For 9 crystals of three elements, the density and shear modulus were calculated with PET-OMat-S, using UPET 0.3.1. The results are gathered in the table below.

| crystal | structure | density (g/cm³) | shear modulus (GPa) |
|---|---|---|---|
| TiAl5Rh | P4/mmm | 4.163 | 65.7 |
| VNi3Si8 | Cmmm | 4.527 | 36.8 |
| Al4NiPd | P4/mmm | 4.623 | 53.9 |
| VFeP | half-Heusler | 6.040 | 121.4 |
| InCo3O6 | R3 | 6.642 | 98.1 |
| ZnPbTe2 | R-3m | 7.472 | 10.1 |
| AlCo4Mo | F-43m | 8.420 | 84.8 |
| Zr3HfMn8 | P3m1 | 8.648 | 34.3 |
| ZrHf3N2 | Amm2 | 11.552 | 96.7 |

The density of ZrHf3N2, 11.552 g/cm³, is the highest in the table, while that of TiAl5Rh, 4.163 g/cm³, is the lowest. In this table the density and the shear modulus show no clear relation to each other.